Minimum direct gaps for crystals that contain tellurium

Here are minimum direct gaps for 16 crystals that contain tellurium. The calculations used LAK and were carried out in VASP. The structures used here come from an earlier relaxation with r2SCAN+rVV10. The mean atomic mass is not a result of the calculations. It follows from the formula.

```
crystal	structure	minimum direct gap (eV)	mean atomic mass (u)
PbBi2Te4	R-3m	0.972	162
Sn3Bi6Te11Se	Cm	0.837	147
W3MoTe8	Imm2	1.056	139
PbSb2Te4	R-3m	0.542	137
SnBiSbTe4	R-3m	0.591	137
WMoTe4	P-6m2	1.016	132
GeBiSbTe4	Cm	0.403	131
SnTe	Cmc2_1	0.993	123
Sn3Sb6Te11Se	Cm	0.428	122
W2TeSe3	P3m1	1.122	122
GeSb2Te4	R3m	0.262	118
MoTe2	P6_3/mmc	1.137	117
SnSb2Te2Se2	R3m	0.280	111
Mo2TeSe3	P3m1	1.014	93
Te2C	rutile	1.543	89
SiTe	Cmc2_1	0.888	78
```

The minimum direct gap ranges from 0.262 eV for GeSb2Te4 to 1.543 eV for Te2C. The mean atomic mass does not follow the minimum direct gap in any clear way here.

Whether all of these crystals can be made is not shown by these calculations. Some have never been made.